The following table contains the transverse speed of sound and volume per atom of 18 crystals that contain silicon. These values were obtained by calculation with PBEsol, run in the unnamed plane-wave code.

```
crystal	structure	transverse speed of sound (km/s)	volume per atom (Å³)
WMo2Si6	C222	4.59	13.25
Pd3PtSi4	Pm	2.85	14.63
NiRuSi2	Pmn2_1	4.10	12.62
SiGe	NiAs type	2.52	17.57
SiGeSn2O8	C2	1.83	16.07
AgSi2P3	Cm	3.33	19.10
SiCO4	P2	4.99	9.55
TiTa2Si6	C222	4.40	14.13
Cu2SiTe3	Imm2	2.10	25.40
NbMo2Si6	C222	5.10	13.59
Mo3Si	Pm-3n	3.91	14.35
W4SiGe7	Imm2	3.57	14.72
Nb2Si2C3	I4/mmm	4.21	11.17
CuAgSi4P6	Cm	3.69	18.38
SiGe7	P-43m	3.20	22.42
Ta2V2Si4As3P	I4mm	3.75	14.67
LuInSi2O7	C2	3.34	12.26
CdCu2SiTe3Se	Cm	2.00	25.86
```

On the whole, where the volume per atom was larger, the transverse speed of sound was lower. This tendency did not hold for CuAgSi4P6 and Pd3PtSi4. Although CuAgSi4P6 had the larger volume per atom (18.38 Å³ against 14.63 Å³), its transverse speed of sound of 3.69 km/s was higher than the 2.85 km/s of Pd3PtSi4.